The maximum shift of a host atom and defect formation energy of point defects in crystals that contain tungsten from calculation

Collected below are the maximum shift of a host atom and defect formation energy of 7 point defects in crystals that contain tungsten, obtained from PET-OMAD-S+D3(BJ) calculations carried out with UPET.

```
crystal,crystal structure,defect,max. shift of a host atom (Å),defect formation energy (eV)
W2SeS3,Pmn2_1,"S-on-Se antisite, cell of 24 atoms",0.023,-0.68
WMo3Se4S4,P3m1,"Se-on-S antisite (site 2 of 4), cell of 36 atoms",0.048,0.65
WMoS4,P-6m2,"S vacancy (next to 3 W), cell of 23 atoms",0.036,3.71
W2MoSi6,C222,"W-on-Mo antisite, cell of 36 atoms",0.008,0.58
W2Se3S,P3m1,"S vacancy, cell of 23 atoms",0.041,3.98
W3MoS8,Imm2,"S-on-W antisite (site 2 of 2), cell of 24 atoms",0.052,5.22
W3MoSe6S2,P3m1,"Mo-on-W antisite (site 3 of 3), cell of 36 atoms",0.009,-0.31
```

Where the maximum shift of a host atom is larger, the defect formation energy is usually higher too. Counter to this trend, the maximum shift of a host atom of the S-on-Se antisite in W2SeS3 (0.023 Å) is larger than that of the W-on-Mo antisite in W2MoSi6 (0.008 Å), and yet the defect formation energy of the S-on-Se antisite in W2SeS3 (−0.68 eV) is lower than that of the W-on-Mo antisite in W2MoSi6 (0.58 eV). Averaged over the 4 crystals that contain selenium, the defect formation energy is 0.91 eV, whereas the others average 3.17 eV. Here the defects carry no charge, and the energies assume that atoms are exchanged with the pure elements.